Below are the outward shift of the neighbours and maximum shift of a host atom of 8 point defects in crystals that contain gold. All values come from LDA calculations run in VASP.

| crystal | crystal structure | defect | mean outward shift of neighbours (Å) | max. shift of a host atom (Å) |
|---|---|---|---|---|
| GaAuTe2 | P3m1 | Te vacancy (next to 1 Au and 3 Ga), cell of 35 atoms | -0.5 | 0.8 |
| InAgAu3 | P3m1 | Au vacancy (next to 3 Ag, 6 Au and 2 In), cell of 29 atoms | -0.1 | 0.5 |
| Hf2Al3Au | R-3m | Al vacancy, cell of 23 atoms | -0.1 | 0.1 |
| Al3CoAu | P3m1 | Al vacancy (11-fold site), cell of 29 atoms | -0.1 | 0.4 |
| Ba2AgAuBi2 | P-6m2 | Bi vacancy (next to 3 Ag), cell of 23 atoms | -0.1 | 0.1 |
| AuPd | R-3m | Au vacancy, cell of 31 atoms | -0.1 | 0.1 |
| Ag3Au | Cmmm | Ag-on-Au antisite, cell of 32 atoms | 0.0 | 0.0 |
| SrAu2Se4 | I4_1/a | Se-on-Au antisite, cell of 28 atoms | 0.1 | 0.1 |

Among these crystals, the Te vacancy in GaAuTe2 has the largest maximum shift of a host atom (0.8 Å) and the Ag-on-Au antisite in Ag3Au the smallest (0.0 Å). Where the maximum shift of a host atom is larger, the outward shift of the neighbours is usually smaller. The trend does not hold for the Se-on-Au antisite in SrAu2Se4 and the Ag-on-Au antisite in Ag3Au. Although the Se-on-Au antisite in SrAu2Se4 has the larger maximum shift of a host atom (0.1 Å against 0.0 Å), its outward shift of the neighbours is larger: 0.1 Å against 0.0 Å.